This table holds calculated maximum atomic spin moment and work function for 12 films with (100) faces. The method is PBEsol, and the program is SIESTA 5.4.2. Structural relaxation used a different method, PBE.

\begin{tabular}{lrrrr}
\hline
crystal & crystal structure & film & max. spin moment of an atom (μB) & work function (eV) \\
\hline
MnFeNi2(100) & I-4m2 & 3.6 Å & 4.073 & 3.726 \\
Fe2Ru(100) & Fmmm & 7.2 Å & 2.998 & 3.741 \\
MnFe6(100) & C2/m & 4.4 Å & 2.897 & 3.916 \\
Fe3Ni2(100) & C2/m & 11.6 Å & 2.751 & 4.438 \\
Ta3V2W5(100) & – & 8 Å, V at the surface & 1.511 & 3.147 \\
NbVO4(100) & I-4m2 & 5.8 Å & 1.479 & 3.929 \\
VO2(100) & P4\_2/mnm & 6.9 Å & 1.425 & 5.663 \\
NiPt(100) & C2/m & 8.7 Å & 0.835 & 5.387 \\
BaCoNiAs2(100) & I-4m2 & 4.0 Å & 0.809 & 4.217 \\
Ni3Pt(100) & C2/m & 4.2 Å & 0.774 & 5.292 \\
TiVO4(100) & I-4m2 & 3.8 Å & 0.683 & 4.729 \\
TiAu3(100) & I4/mmm & 6.4 Å & 0.000 & 4.846 \\
\hline
\end{tabular}

Of all entries, MnFeNi2(100) has the largest maximum atomic spin moment (4.073 μB) and TiAu3(100) the smallest (0.000 μB). Crystals with a larger maximum atomic spin moment mostly have a smaller work function. Compare VO2(100) with TiVO4(100). With 1.425 μB, VO2(100) has the larger maximum atomic spin moment (against 0.683 μB), yet its work function of 5.663 eV is larger than the 4.729 eV of TiVO4(100). Another exception: Fe2Ru(100) has a larger maximum atomic spin moment than Ta3V2W5(100) (2.998 μB against 1.511 μB) and still a larger work function (3.741 eV against 3.147 eV). Mean maximum atomic spin moment: 3.180 μB for the 4 crystals that contain iron, 0.940 μB for the rest.